Crystals of two elements: formation energy and volume per atom

Using VASP with PBEsol, we calculated the formation energy and volume per atom for 10 crystals of two elements. The table shows what came out. The column with the mean atomic mass needs no calculation, since the formula fixes it.

| crystal | formation energy (eV/atom) | mean atomic mass (u) | volume per atom (Å³) |
|---|---|---|---|
| Ti3Co (Cu3Au type) | -0.022 | 50.63 | 14.5 |
| In4Cu3 (I4/mmm) | 0.050 | 92.85 | 18.8 |
| Cu3Bi (Pmmn) | 0.137 | 99.90 | 15.7 |
| PdS (NiAs type) | -0.261 | 69.24 | 15.7 |
| NbS2 (I4_1/amd) | -0.953 | 52.34 | 18.4 |
| PtTe (R-3m) | -0.346 | 161.34 | 22.5 |
| BiP (wurtzite) | 0.239 | 119.98 | 30.4 |
| RuSi (NiAs type) | -0.429 | 64.58 | 14.0 |
| Bi2Te3 (I4_1md) | 0.042 | 160.15 | 36.1 |
| CaCu5 (P6/mmm) | -0.105 | 59.63 | 14.6 |

On the whole, the volume per atom goes up with the mean atomic mass: where the mean atomic mass is higher, the volume per atom tends to be larger too. RuSi and NbS2 go against this. Although RuSi has the higher mean atomic mass of the two, 64.58 u against 52.34 u, its volume per atom is smaller, 14.0 Å³ against 18.4 Å³.

PtTe (161.34 u) and Bi2Te3 (160.15 u) match closely in mean atomic mass. In volume per atom they are clearly apart, with 22.5 Å³ and 36.1 Å³. Of the crystals in the table, Bi2Te3 has the largest volume per atom, at 36.1 Å³, and RuSi has the smallest volume per atom, at 14.0 Å³. The 3 crystals that contain bismuth have a mean volume per atom of 27.4 Å³, the others one of 16.9 Å³.